For this part of the report, 8 crystals that contain calcium were calculated with PBEsol in SIESTA, and their effective hole mass and band gap are given in the table. Before these calculations, all structures had been relaxed with r2SCAN. The mean atomic mass was not calculated in the runs. It was worked out from the chemical formula.

| crystal | mean atomic mass (u) | hole mass (mₑ) | band gap (eV) |
|---|---|---|---|
| Ca2TaBiO6 (Amm2) | 57 | 1.53 | 3.3 |
| Ca4HfN4 (P-1) | 44 | 2.09 | 1.2 |
| CaMg5W2O12 (P-1) | 36 | 2.52 | 2.6 |
| SrCaHf2O6 (I-42m) | 58 | 0.94 | 4.1 |
| Ca8BiAs3O2 (Amm2) | 56 | 0.27 | 1.2 |
| Ca4BiAsO (Cmcm) | 66 | 0.22 | 1.0 |
| Ca3SiSe (Imma) | 45 | 0.61 | 0.4 |
| Ca8Bi3AsO2 (Amm2) | 75 | 0.21 | 1.0 |

- At the top end, the effective hole mass of CaMg5W2O12 was 2.52 mₑ. At the bottom end was Ca8Bi3AsO2, with an effective hole mass of 0.21 mₑ.
- Crystals with a larger effective hole mass tended to have a lower mean atomic mass.
- The trend was broken by Ca2TaBiO6 and Ca3SiSe: although the effective hole mass of Ca2TaBiO6 (1.53 mₑ) was larger than that of Ca3SiSe (0.61 mₑ), its mean atomic mass (57 u) was higher than that of Ca3SiSe (45 u).
- Another exception was SrCaHf2O6 compared with Ca8BiAs3O2. With 0.94 mₑ, SrCaHf2O6 had the larger effective hole mass (against 0.27 mₑ for Ca8BiAs3O2), yet we obtained a higher mean atomic mass for SrCaHf2O6, 58 u against 56 u.
- The mean effective hole mass was 0.23 mₑ for the 3 crystals that contain arsenic and 1.54 mₑ for the remaining ones.